For this part of the report we calculated the distance to the site's neighbours, density of states near the Fermi level and change in volume per atom of 10 point defects in crystals that contain copper using r2SCAN in GPAW 26.7.0, and the results are collected in the table.

```
crystal,crystal structure,defect,mean distance to neighbours (Å),DOS within 0.4 eV of the Fermi level (states/eV per atom),change in volume (%)
CuAu7,Fm-3m,14.3% Ni,2.841,0.44,-5.643
Cu2SeBr,R3m,25% Cl,2.422,0.54,-1.750
ZnCu,CsCl type,6.25% Li,2.544,0.25,-0.174
CuPt,P3m1,16.7% Co,2.643,0.64,-0.012
Al2CuIr,Pmmm,"25% Si, −3% biaxial strain in the (100) plane",2.729,0.34,0.265
CuAsS,Pnma,25% Zn,2.393,0.10,2.198
Cu2Ru3Mo,P-6m2,16.7% Au,2.792,0.94,2.556
CoCuSn2,P-3m1,25% Zn,2.692,0.51,2.917
Cu4Ag3Pt,Pmm2,25% Pd,2.738,0.34,3.243
Al2Cu,I4/mcm,25% Ti,2.668,0.41,6.394
```

The change in volume per atom and the distance to the site's neighbours do not seem to be connected in any clear way here. The change in volume per atom ranges from -5.643 % for CuAu7 with 14.3% Ni up to 6.394 % for Al2Cu with 25% Ti.